**A table of volume per atom, elastic constant C33 and elastic constant C12 for crystals of space group I-4m2 that contain silicon**

The table below lists the volume per atom, elastic constant C33 and elastic constant C12 of 16 crystals of space group I-4m2 that contain silicon, all calculated with SevenNet-0 in SevenNet.

| crystal | volume per atom (Å³) | C33 (GPa) | C12 (GPa) |
|---|---|---|---|
| LaNbSi2O8 | 12.2 | 363.4 | 66 |
| TaSi4Ge5 | 22.3 | 133.2 | 67 |
| Zr2SiGeO8 | 11.8 | 409.4 | 73 |
| Hf2SiGeO8 | 11.4 | 434.6 | 84 |
| ZrTiSiSnO8 | 11.9 | 431.7 | 85 |
| TaInSi2O8 | 10.9 | 417.1 | 89 |
| HfTiSiGeO8 | 11.0 | 446.9 | 93 |
| SnSiO4 | 11.6 | 246.4 | 108 |
| LuMnCoSi2 | 14.8 | 202.3 | 114 |
| Hf2SiSnO8 | 12.2 | 401.1 | 120 |
| ZrNiRuSi2 | 14.8 | 274.3 | 136 |
| ZrCoRuSi2 | 14.7 | 290.9 | 137 |
| ZrPtRuSi2 | 15.9 | 299.8 | 141 |
| Ti2SiGeO8 | 10.4 | 425.8 | 163 |
| ZrVNiSi2 | 14.8 | 251.8 | 174 |
| HfNiPtSi2 | 14.9 | 288.7 | 199 |

- One trend stands out: when the elastic constant C33 is higher, the volume per atom is in most cases smaller.
- Exceptions do occur, such as ZrPtRuSi2 compared with SnSiO4. With 299.8 GPa against 246.4 GPa, ZrPtRuSi2 has the higher elastic constant C33, but its volume per atom (15.9 Å³) is larger than that of SnSiO4 (11.6 Å³).
- A quick scan shows that the elastic constant C33 ranges from 133.2 GPa for TaSi4Ge5 up to 446.9 GPa for HfTiSiGeO8.